This table gives 10 crystals that contain copper and their Young's modulus, bulk modulus and volume per atom. All values come from PBEsol calculations run in the unnamed code.

```
crystal	Young's modulus (GPa)	bulk modulus (GPa)	volume per atom (Å³)
CuRh (WC type)	212.9	221.8	12.701
Ti2GaCu (I4/mmm)	115.5	137.2	14.435
Al3CuPt (P3m1)	189.7	135.2	15.335
Cu2HIO (Pnma)	31.2	31.9	17.161
Cu2ZnSnS4 (I-42m)	81.9	79.8	19.405
BaSrCu2Ge6 (Amm2)	99.2	71.5	19.998
Cu2GeTeS2 (Imm2)	83.0	75.0	20.355
GaCuHg2S4 (I-4)	65.3	72.0	21.506
ZnCu2PbSe2S2 (Fmm2)	59.0	67.2	21.726
GaCuTeSe (I2_12_12_1)	73.2	62.4	24.060
```

GaCuTeSe has the largest volume per atom in the table (24.060 Å³). The smallest belongs to CuRh (12.701 Å³). Crystals with a larger volume per atom mostly have a lower bulk modulus. The tendency does not hold for GaCuHg2S4 and Cu2HIO. The volume per atom of GaCuHg2S4 is larger: 21.506 Å³ against 17.161 Å³. But its bulk modulus is higher: 72.0 GPa against 31.9 GPa. The table holds 4 crystals that contain sulfur. The mean volume per atom is 20.748 Å³ for these and 17.282 Å³ for the rest.